Calculated values: volume per atom, maximum zone-centre phonon frequency without LO shift and minimum optical phonon frequency of crystals of two elements

Calculations with GFN1-xTB, performed in tblite 0.8.0, provide the volume per atom, maximum zone-centre phonon frequency without LO shift and minimum optical phonon frequency of the 15 crystals of two elements shown below.

```
crystal  structure  volume per atom (Å³)  max. phonon at Γ, no LO shift (cm⁻¹)  min. optical phonon at Γ (cm⁻¹)
SiGe          Ama2                23.104                                   430                             59.1
Si5Sn7          Pm                27.831                                   447                            -29.4
SiGe            P1                21.125                                   369                             81.3
Si3Ge2        C2/m                22.888                                   435                             72.4
Ge13Sn          Cm                24.844                                   235                             40.1
PtRu7         Fmm2                14.510                                   186                             55.9
SiGe2     fluorite                19.653                                   180                            120.1
SiSn      wurtzite                27.496                                   361                             25.2
SiGe3        P-3m1                23.729                                   322                             46.9
Ge5Sn        P-62m                25.354                                   238                             43.7
V2C      CdI2 type                10.761                                   424                            148.4
AlIr7        Fm-3m                14.338                                   271                             72.6
Ge4C          C2/m                19.288                                   508                             51.3
Ir7Sb        Fm-3m                14.156                                   221                             72.7
SiGe2        P-3m1                23.434                                   328                             54.6
```

In most cases, a crystal with a higher minimum optical phonon frequency than another has the smaller volume per atom of the two. Against this tendency, the volume per atom of SiGe (Ama2) is larger than that of Ge4C, 23.104 Å³ as opposed to 19.288 Å³, even though SiGe (Ama2) has the higher minimum optical phonon frequency of the two (59.1 cm⁻¹ as opposed to 51.3 cm⁻¹). The comparison of SiGe (P1) with PtRu7 also runs against the tendency. With a minimum optical phonon frequency of 81.3 cm⁻¹, compared with 55.9 cm⁻¹ for PtRu7, SiGe (P1) has the higher minimum optical phonon frequency of the two, but its volume per atom is larger: 21.125 Å³ against 14.510 Å³. Separating the 4 crystals that contain tin from the rest gives mean volume per atom values of 26.381 Å³ and 18.817 Å³ respectively.

In the table of phonon frequencies, a negative value denotes an imaginary frequency, which indicates that the structure is not stable in this form.